Calculated volume per atom and density of crystals that contain copper

The table lists the volume per atom and density of 14 crystals that contain copper, calculated with CHGNet 0.3.0 in the chgnet package.

| crystal | structure | volume per atom (Å³) | density (g/cm³) |
|---|---|---|---|
| Ni2CuSn | Amm2 | 13.29 | 9.357 |
| CuBiTeO | P4/nmm | 19.91 | 8.679 |
| CuSn4 | Ccce | 24.76 | 7.222 |
| Al6CoCu4Ir | P2/m | 13.94 | 6.624 |
| BaCu2Se2 | I4/mmm | 21.86 | 6.418 |
| GdY3Cu2O8 | Amm2 | 12.72 | 6.334 |
| GaCuO2 | R-3m | 11.38 | 6.030 |
| AlGaCu2O4 | Pnnm | 10.78 | 5.543 |
| InCuSe2 | I-42d | 25.33 | 5.511 |
| Cu2HgSnS4 | I-4 | 21.82 | 5.467 |
| AlCu | P-1 | 14.00 | 5.368 |
| Cu2GeS3 | Cc | 18.75 | 4.367 |
| Ti3NiCu2S8 | R-3m | 17.46 | 3.979 |
| InCuGeS4 | I-4 | 22.95 | 3.919 |

The highest density belongs to Ni2CuSn, at 9.357 g/cm³. The lowest density belongs to InCuGeS4, at 3.919 g/cm³. The density and the volume per atom show no consistent connection here. Relation used: density = mean atomic mass / volume per atom. For u and Å³, the factor 1.6605 converts the result to g/cm³. Averaged over the 4 crystals that contain sulfur, the density is 4.433 g/cm³. Averaged over the others, it is 6.709 g/cm³. Although BaCu2Se2 and GdY3Cu2O8 are close in density (6.418 g/cm³ and 6.334 g/cm³), the volume per atom of BaCu2Se2 is 21.86 Å³ and that of GdY3Cu2O8 is 12.72 Å³.